**Calculated densities of states near the Fermi level of crystals of space group I-4m2**

Listed below are the densities of states near the Fermi level of 15 crystals of space group I-4m2, as calculated with SCAN in VASP 6.6.1. These calculations start from structures that had already been relaxed with PBEsol. Mean atomic masses are derived from the formulas and do not come from the calculations.

```
crystal    DOS within 0.2 eV of the Fermi level (states/eV per atom)  mean atomic mass (u)
Si3Ge5Pb2                                                       0.07                    86
Ga2InBi2P                                                       0.13                   117
NbVO4                                                           0.18                    35
FePtB2                                                          0.27                    68
AlIn2Sb2N                                                       0.30                    86
FeCoB2                                                          0.30                    34
FePdB2                                                          0.32                    46
SrNiAgAs2                                                       0.36                    81
FeNiB2                                                          0.40                    34
TiNbO4                                                          0.45                    34
TiVO4                                                           0.50                    27
RbMn2AsSe                                                       0.51                    70
LiCuAgS2                                                        0.55                    48
Fe2CoNi                                                         0.66                    57
CoNiPt2                                                         0.85                   127
```

The highest density of states near the Fermi level in the table belongs to CoNiPt2, at 0.85 states/eV per atom, and the lowest to Si3Ge5Pb2, at 0.07 states/eV per atom. Between density of states near the Fermi level and mean atomic mass there is no evident trend across the listed crystals.